Data set on crystals that contain manganese, with net spin moment per atom and degree of spin polarisation near the Fermi level

This entry records net spin moment per atom and degree of spin polarisation near the Fermi level of 11 crystals that contain manganese. The values were calculated with vdW-DF, using SIESTA 5.4.2. Relaxation of the structures had been done with PBEsol, ahead of the calculations listed here. Mean atomic masses were taken from the formulas and were not a result of the calculations.

\begin{tabular}{lrrrr}
\hline
crystal & structure & net moment per atom (μB) & mean atomic mass (u) & degree of spin polarisation (\%) \\
\hline
MnFeCo3Ni3 & P-4m2 & 1.41 & 57.96 & 6.00 \\
MnFeCo3Ni3 & Pmm2 & 1.32 & 57.96 & 3.96 \\
MnFeSeS & R3m & 1.25 & 55.45 & 57.52 \\
MnFeNi3Pt3 & Pmm2 & 1.22 & 109.01 & 28.32 \\
MnFeNi6 & P4/mmm & 1.20 & 57.87 & 38.76 \\
MnFeNi3Pd3 & Pmm2 & 1.20 & 75.77 & 44.90 \\
MnNi3 & Cu3Au type & 1.16 & 57.75 & 8.66 \\
MnFePd6 & P4/mmm & 1.09 & 93.66 & 25.09 \\
MnFePt6 & P4/mmm & 1.07 & 160.16 & 0.54 \\
MnInNiAu & F-43m & 1.00 & 106.36 & 31.26 \\
Mn2FeNi3 & P4mm & 0.92 & 56.97 & 23.22 \\
\hline
\end{tabular}

- In net spin moment per atom, the table spanned 0.92 μB (Mn2FeNi3) to 1.41 μB (MnFeCo3Ni3 (P-4m2)).
- Sorting by net spin moment per atom gave no clear order in mean atomic mass.
- Going down the group in MnFeNi6 1.20 μB, MnFePd6 1.09 μB, MnFePt6 1.07 μB, the net spin moment per atom decreased at every step.

Whether every crystal listed here can actually be made was not established by these calculations. Some are known only as calculated structures.